The table below lists the transverse speed of sound and minimum direct gap of 9 crystals of space group Immm, calculated with PBEsol in Quantum ESPRESSO. Unlike the other columns, the mean atomic mass was not calculated but taken from the formula.

```
crystal   transverse speed of sound (km/s)  mean atomic mass (u)  minimum direct gap (eV)
Li2AgCl3                             2.109                 38.02                     3.50
LiC                                  4.639                  9.48                     3.46
Ca2MgS3                              4.000                 33.44                     3.06
Cd2HgF6                              1.867                 59.93                     1.80
Sc2GaN3                              4.950                 33.61                     1.67
Sc2InN3                              4.636                 41.13                     1.59
Y2InN3                               3.808                 55.78                     1.56
Sc2AlN3                              6.113                 26.49                     1.54
AlIn2N3                              4.037                 49.77                     1.09
```

The lowest transverse speed of sound belongs to Cd2HgF6, at 1.867 km/s. The highest belongs to Sc2AlN3, at 6.113 km/s. The transverse speed of sound and the mean atomic mass mostly move in opposite directions here: when the transverse speed of sound is higher, the mean atomic mass tends to be lower. Compare Sc2InN3 and Ca2MgS3: the transverse speed of sound is higher for Sc2InN3 (4.636 km/s, against 4.000 km/s), but the mean atomic mass is higher (41.13 u, against 33.44 u). In the series Sc2AlN3 6.113 km/s, Sc2GaN3 4.950 km/s, Sc2InN3 4.636 km/s, only one element changes, moving down a group of the periodic table, and the transverse speed of sound falls at every step.